**Crystals of space group P4/mmm, calculated net spin moment per atom and Fermi velocity**

This table holds calculated net spin moment per atom and Fermi velocity for 15 crystals of space group P4/mmm. The method is PBEsol, and the program is FLEUR.

```
crystal  net moment per atom (μB)  mean Fermi velocity (×10⁵ m/s)
LaVN2                         0.4                           2.122
Co2IrMo                       0.1                           2.849
MnAl2Co                       0.4                           3.079
MnAl2                         0.4                           3.635
HfCrN2                        0.7                           6.096
ZnFeO2                        0.7                           3.921
Co2Cu                         1.2                           2.591
Nb2CoCu                       0.4                           3.438
FeNiO2                        1.4                           1.815
TaCrN2                        0.6                           6.393
CrMoN2                        0.5                           3.787
ZrRuN2                        0.1                           3.075
Co2NiPt                       1.1                           3.322
Eu2TeS                        3.5                           0.599
Mn2ZnNi                       1.8                           3.123
```

Sorting by net spin moment per atom leaves the Fermi velocity without a clear pattern.